## Crystals of four elements compared by minimum direct gaps

This table holds calculated values of minimum direct gaps for 16 crystals of four elements. The calculations used G0W0@PBE and were run in VASP. All crystals entered the calculations in structures previously relaxed with LDA. The mean atomic mass is not a result of the calculations. It follows directly from the formula.

| crystal | minimum direct gap (eV) | mean atomic mass (u) |
|---|---|---|
| Sc2AlGaO6 (P-6m2) | 5.53 | 28 |
| KLaHf2O6 (Pmm2) | 5.60 | 63 |
| GaIn3SbP3 (R3m) | 0.56 | 79 |
| ZrTiPb2O6 (R3m) | 3.88 | 65 |
| BaSrTi2O6 (Fm-3m) | 3.35 | 42 |
| NaYAsBr (R3m) | 3.05 | 67 |
| BaCdSbF (P4/nmm) | 0.86 | 98 |
| ZrHfNi2Sn2 (R3m) | 1.16 | 104 |
| BaSrTi2O6 (P4/mmm) | 3.34 | 42 |
| YGaBiN3 (P3m1) | 0.71 | 68 |
| BaTi2PbO6 (Fm-3m) | 3.26 | 54 |
| Ba2ZrTiO6 (Fm-3m) | 3.92 | 51 |
| Ba2HfTiO6 (P4/mmm) | 4.03 | 60 |
| AlIn2SbAs2 (Imm2) | 0.75 | 88 |
| Cs2YAgF6 (Fm-3m) | 6.65 | 58 |
| Sr2HfPbO6 (Amm2) | 2.27 | 66 |

The mean atomic mass and the minimum direct gap tend to move in opposite directions. Where the mean atomic mass is higher, the minimum direct gap is mostly smaller. KLaHf2O6 and BaSrTi2O6 (P4/mmm) go against this tendency. KLaHf2O6 has the higher mean atomic mass (63 u against 42 u), yet its minimum direct gap, 5.60 eV, is larger than that of BaSrTi2O6 (P4/mmm), 3.34 eV. Averaged over the 3 crystals that contain antimony, the minimum direct gap is 0.72 eV. The remaining crystals average 3.60 eV. No crystal in the table exceeds the minimum direct gap of Cs2YAgF6, and none falls below that of GaIn3SbP3.